Crystals of space group R32 and their Poisson's ratio, volume per atom and bulk modulus

The Poisson's ratio, volume per atom and bulk modulus shown here for 11 crystals of space group R32 were not measured but calculated, with PET-OMat-S as implemented in UPET.

| crystal | Poisson's ratio | volume per atom (Å³) | bulk modulus (GPa) |
|---|---|---|---|
| CrCoO3 | 0.26 | 9.427 | 202 |
| Co5Mo3 | 0.37 | 12.484 | 216 |
| Cr3Mo3Ge2 | 0.31 | 13.671 | 238 |
| CoOs5 | 0.26 | 13.786 | 346 |
| Sc5InN6 | 0.30 | 13.853 | 155 |
| Cr3Mo3Sn2 | 0.30 | 15.342 | 146 |
| Ti3Al2W3 | 0.32 | 15.945 | 164 |
| Cr3Mo3Pb2 | 0.35 | 16.350 | 117 |
| Ag5Sn | 0.37 | 18.762 | 77 |
| GeO2 | 0.34 | 19.371 | 43 |
| K3ZnHg2Sb3 | 0.25 | 35.420 | 21 |

The Poisson's ratio showed no steady trend down the group in the series Cr3Mo3Ge2 0.31, Cr3Mo3Sn2 0.30, Cr3Mo3Pb2 0.35. Within this set of crystals, the Poisson's ratio and the volume per atom showed no clear connection.